Electron affinity and minimum direct gap of films that contain iodine

For 9 films that contain iodine we calculated the electron affinity and minimum direct gap with LDA, using VASP 6.6.1, and collected the results in the table below. The crystal structures were relaxed beforehand with a different method, PBE.

| crystal | crystal structure | film | electron affinity (eV) | minimum direct gap (eV) |
|---|---|---|---|---|
| Sr2H3I(11-20) | P-3m1 | 10.6 Å | 1.68 | 2.1 |
| LiGaAsI(11-20) | R3m | 12.4 Å | 4.25 | 1.0 |
| CsRbI2(11-20) | – | 11 Å, Rb at the surface | 2.20 | 3.2 |
| Cs2RbTlI4(11-20) | – | 11 Å, Tl at the surface | 2.23 | 3.3 |
| Cs2SnI6(111) | Fm-3m | 20.9 Å | 5.63 | 0.3 |
| Cs2RbNaI4(11-20) | – | 11 Å, Na at the surface | 2.46 | 3.1 |
| BiSeI(010) | Pnma | 8.4 Å | 4.14 | 1.9 |
| BiSb2I2Br(100) | P2_1 | 8.7 Å | 4.48 | 1.2 |
| Mg2AsI(11-20) | R3m | 8.8 Å | 4.08 | 1.3 |

The minimum direct gap ranges from 0.3 eV for Cs2SnI6(111) to 3.3 eV for Cs2RbTlI4(11-20). Across the table, a larger minimum direct gap tends to go with a smaller electron affinity. Cs2RbTlI4(11-20) and Sr2H3I(11-20) go against this tendency. Cs2RbTlI4(11-20) has the larger minimum direct gap of the two (3.3 eV against 2.1 eV), yet its electron affinity (2.23 eV) is larger than that of Sr2H3I(11-20) (1.68 eV). The 3 crystals that contain rubidium have a mean minimum direct gap of 3.2 eV. The others have a mean of 1.3 eV.